The table lists change in volume per atom and distance to the site's neighbours for 15 point defects in crystals that contain vanadium, calculated with PET-MAD-S 1.6 in UPET 0.3.1.

<table>
<tr><th>crystal</th><th>crystal structure</th><th>defect</th><th>change in volume (%)</th><th>mean distance to neighbours (Å)</th></tr>
<tr><td>V3Ir</td><td>Pm-3n</td><td>25% Ni</td><td>-1.744</td><td>2.6141</td></tr>
<tr><td>V2H</td><td>I4_1/amd</td><td>6.25% Ni</td><td>-1.313</td><td>1.7748</td></tr>
<tr><td>VWC2</td><td>Pmm2</td><td>12.5% Cr</td><td>-0.620</td><td>2.1173</td></tr>
<tr><td>Ta5VC6</td><td>P-3m1</td><td>6.67% W</td><td>-0.450</td><td>2.2165</td></tr>
<tr><td>TaNb2V2N5</td><td>P3m1</td><td>16.7% Cr</td><td>-0.296</td><td>2.1077</td></tr>
<tr><td>ZrV2</td><td>I4_1/amd</td><td>25% Hf, −1.2% biaxial strain in the (001) plane</td><td>-0.269</td><td>3.0530</td></tr>
<tr><td>V3Si</td><td>Pm-3n</td><td>As-doped, cell of 32 atoms</td><td>0.236</td><td>2.6445</td></tr>
<tr><td>V6SiAs</td><td>Pm-3</td><td>Ge-doped, cell of 32 atoms</td><td>0.258</td><td>2.6442</td></tr>
<tr><td>Hf3VN4</td><td>R-3m</td><td>8.33% Zr</td><td>0.345</td><td>2.2641</td></tr>
<tr><td>VAlFe2</td><td>Immm</td><td>6.25% Zn, +2% biaxial strain in the (110) plane</td><td>0.509</td><td>2.5475</td></tr>
<tr><td>VIr3</td><td>I4/mmm</td><td>Ag-doped, cell of 32 atoms</td><td>0.534</td><td>2.7558</td></tr>
<tr><td>VW</td><td>Cmmm</td><td>6.25% Ti</td><td>0.551</td><td>2.7221</td></tr>
<tr><td>VMoC</td><td>Cm</td><td>12.5% Nb, +1% biaxial strain in the (11-20) plane</td><td>0.927</td><td>2.1280</td></tr>
<tr><td>VAlC2</td><td>P3m1</td><td>Ti-doped, cell of 32 atoms</td><td>0.968</td><td>2.0961</td></tr>
<tr><td>ScVO4</td><td>I4_1/amd</td><td>Nb-doped, cell of 36 atoms</td><td>1.786</td><td>1.8300</td></tr>
</table>

There is no evident relation between the change in volume per atom and the distance to the site's neighbours among the crystals listed. ZrV2 with 25% Hf has the largest distance to the site's neighbours in the table, 3.0530 Å. The smallest distance to the site's neighbours, 1.7748 Å, belongs to V2H with 6.25% Ni.